The minimum direct gaps of crystals of four elements

Using HSE06@PBE in GPAW 26.7.0, we calculated the minimum direct gaps of 20 crystals of four elements, and the results are collected in the table below. Each structure had first been relaxed with r2SCAN, a separate method from that used for the calculations themselves. Unlike the other columns, the mean atomic mass was not calculated but simply read off the chemical formula.

```
crystal,structure,minimum direct gap (eV),mean atomic mass (u)
ZrSi2GeO8,Imm2,4.65,29.00
LaYAl2O6,P-3m1,5.42,37.78
Al3BAs2P2,Pm,1.40,37.94
BaAl2SnO6,R32,1.82,40.60
SrHfAl2O6,P4/mmm,4.66,41.61
Ge2SnS2O4,P1,2.97,43.57
HfSi2PbO8,P3,3.59,47.49
Sr2MgWO6,Fm-3m,4.72,47.94
Cd4SiGeO8,P2/m,2.35,48.45
LaMgInO4,I4mm,3.14,48.86
GaIn3Cd2O8,R-3m,2.49,54.79
BaZr2PbO6,Amm2,5.28,62.30
Ba2TaInO6,Fm-3m,6.17,66.64
Ga2In2AsP3,Pm,0.96,67.12
LaAl2Bi5O12,Cm,3.90,71.49
Zr2HfPb3O9,P3m1,4.11,75.10
CdWPb2O6,Imm2,4.65,80.66
HfSnPb2O6,Pmm2,3.94,80.76
AlGaAg2Te4,I-4,1.50,102.86
CsGeI2Br,Pmmm,2.40,107.85
```

No crystal in the table has a minimum direct gap above that of Ba2TaInO6, which comes to 6.17 eV, and none falls below that of Ga2In2AsP3, at 0.96 eV. There is no obvious pattern linking the minimum direct gap to the mean atomic mass in this set. A similar minimum direct gap need not mean a similar mean atomic mass. SrHfAl2O6 and CdWPb2O6 are all but level on minimum direct gap, at 4.66 eV and 4.65 eV, but their mean atomic mass comes to 41.61 u and 80.66 u respectively.

Whether all of these crystals can be made is a question that calculations of this sort leave open. Some have never existed outside a computer.